The following values of the distance to the site's neighbours and change in volume per atom refer to 19 point defects in crystals that contain arsenic and were obtained from PET-OMat-S calculations performed with UPET.

\begin{tabular}{lrrrr}
\hline
crystal & crystal structure & defect & mean distance to neighbours (Å) & change in volume (\%) \\
\hline
BaRh2As2 & I4/mmm & Cs-doped, cell of 25 atoms & 3.773 & 1.9 \\
Nb6AsP5 & Cm & Zr-doped, cell of 36 atoms & 2.629 & 0.7 \\
CaGa2As2 & R-3m & Cd-doped, cell of 35 atoms & 2.668 & 1.0 \\
GaAlAs2 & R3m & Sn-doped, cell of 28 atoms & 2.652 & 2.1 \\
In7As4P3 & R3 & Ge-doped, cell of 28 atoms & 2.632 & 0.2 \\
In7As2P5 & R3m & 20\% Sn & 2.881 & 4.7 \\
Al2Ga2InAs5 & R3m & Sn-doped, cell of 30 atoms & 2.660 & 1.5 \\
Na3AsS4 & I-43m & Sn-doped, cell of 32 atoms & 2.420 & 2.0 \\
Al2AsP & P-4m2 & 12.5\% Te & 2.681 & 1.4 \\
LaAs & rock salt & 3.7\% Ca & 3.115 & -0.2 \\
FeNiAs4 & R-3m & Ge-doped, cell of 24 atoms & 2.518 & -0.1 \\
B5As2P3 & Imm2 & 16.7\% S & 2.020 & -0.1 \\
In4SbAsP2 & P-42m & Te-doped, cell of 32 atoms & 2.894 & 0.4 \\
NbAsO5 & P4/nmm & Ge-doped, cell of 28 atoms & 1.751 & -0.1 \\
NbAs2 & I4/mmm & 20\% Ti & 2.810 & -0.5 \\
Al4Ga3As2P5 & R3m & 8.33\% Pb & 2.664 & 1.8 \\
In3AsPN & P3m1 & 25\% O & 2.572 & 2.8 \\
W2As3 & C2/m & 5.56\% Si & 2.555 & -0.5 \\
LiFeAs & P4/nmm & Ge-doped, cell of 24 atoms & 2.407 & 0.1 \\
\hline
\end{tabular}

The values of the distance to the site's neighbours and of the change in volume per atom appear largely unrelated in the present selection.